The table below summarises the Poisson's ratio, estimated Vickers hardness and Debye temperature of 8 crystals that contain carbon. All values were obtained from PBEsol calculations performed in VASP 6.6.1.

| crystal | structure | Poisson's ratio | estimated Vickers hardness (GPa) | elastic Debye temperature (K) |
|---|---|---|---|---|
| Si5C | I-4m2 | 0.248 | 10.46 | 674.57 |
| SiC | P6_3mc | 0.171 | 28.16 | 1144.96 |
| SnC7 | P-43m | 0.208 | 31.11 | 1028.38 |
| Sn5C3 | P-43m | 0.328 | 5.26 | 284.08 |
| Si3SnC4 | Pmm2 | 0.193 | 22.83 | 841.33 |
| Ge5C | I-4m2 | 0.243 | 8.17 | 388.57 |
| SiGe3C4 | P-43m | 0.178 | 24.09 | 796.37 |
| SiC5 | P-3m1 | 0.144 | 45.29 | 1591.81 |

A higher Poisson's ratio is, for the most part, accompanied by a lower Debye temperature. One exception is SnC7 relative to SiGe3C4. The Poisson's ratio is 0.208 for SnC7 and 0.178 for SiGe3C4, but the Debye temperature of SnC7, 1028.38 K, is higher than the 796.37 K of SiGe3C4. The 5 crystals that contain silicon have a mean Poisson's ratio of 0.187, compared with 0.260 for the remainder. Of the crystals considered, Sn5C3 has the highest Poisson's ratio, at 0.328, whereas SiC5 has the lowest, at 0.144.